This table reports calculated volume per atom, formation energy and elastic constant C44 for 11 crystals that contain lutetium. All values come from SevenNet-0+D3(BJ) calculations performed in SevenNet 0.13.0.

```
crystal,volume per atom (Å³),formation energy (eV/atom),C44 (GPa)
LuTlAsCl (R3m),27.41,-1.2517,11.97
Lu4P2O3 (P-6m2),16.75,-2.5031,11.57
LaLuO3 (P3m1),14.41,-3.6008,62.08
LaLuY2O6 (P3m1),13.92,-3.6049,70.24
LuIn3O6 (R3),13.17,-2.1961,57.58
LuScO3 (R-3c),13.08,-3.4980,49.38
La2LuAlO6 (R-3),12.66,-3.5311,46.80
Lu2AsPO8 (I-4m2),12.01,-2.8289,65.11
LuGa2InO6 (P-3m1),11.84,-2.3647,87.83
Lu2AlGaO6 (R3),11.28,-3.0639,79.69
Lu4Ti3O12 (R-3),10.94,-3.4741,106.89
```

The elastic constant C44 ranges from 11.57 GPa for Lu4P2O3 to 106.89 GPa for Lu4Ti3O12. In the majority of cases, the crystals of higher elastic constant C44 are those of smaller volume per atom. LaLuO3 and La2LuAlO6 go against this tendency. LaLuO3 has the higher elastic constant C44 of the two (62.08 GPa against 46.80 GPa). Yet its volume per atom is larger: 14.41 Å³ against 12.66 Å³.